**Crystals of three elements: net spin moments per atom**

Here are calculated values for 11 crystals of three elements, covering net spin moments per atom, obtained with LDA using VASP 6.6.1. The geometries used here come from an earlier relaxation with PBE. The mean atomic mass column comes straight from the chemical formula rather than from the calculations.

```json
[
  {"crystal": "CeTeO", "structure": "P3m1", "net moment per atom (μB)": 0.015, "mean atomic mass (u)": 94.57},
  {"crystal": "Ta3Cr3C4", "structure": "P3m1", "net moment per atom (μB)": 0.146, "mean atomic mass (u)": 74.69},
  {"crystal": "MnBiO3", "structure": "R3", "net moment per atom (μB)": 0.200, "mean atomic mass (u)": 62.38},
  {"crystal": "CrFeS2", "structure": "P-3m1", "net moment per atom (μB)": 1.470, "mean atomic mass (u)": 42.99},
  {"crystal": "V4SeS7", "structure": "R3m", "net moment per atom (μB)": 0.174, "mean atomic mass (u)": 42.26},
  {"crystal": "CaNi4S8", "structure": "R-3m", "net moment per atom (μB)": 0.000, "mean atomic mass (u)": 40.87},
  {"crystal": "K3Co2Cl7", "structure": "I4/mmm", "net moment per atom (μB)": 0.441, "mean atomic mass (u)": 40.28},
  {"crystal": "K3Fe2Cl7", "structure": "I4/mmm", "net moment per atom (μB)": 0.667, "mean atomic mass (u)": 39.76},
  {"crystal": "Ti3NbO8", "structure": "C222", "net moment per atom (μB)": 0.000, "mean atomic mass (u)": 30.37},
  {"crystal": "MgCr2O4", "structure": "Cmcm", "net moment per atom (μB)": 0.000, "mean atomic mass (u)": 27.47},
  {"crystal": "TiVO4", "structure": "Pmn2_1", "net moment per atom (μB)": 0.160, "mean atomic mass (u)": 27.13}
]
```

Averaged over the 5 entries that contain oxygen, the net spin moment per atom is 0.075 μB, while the remaining crystals average 0.483 μB. In this table the net spin moment per atom and the mean atomic mass show no clear relation to each other.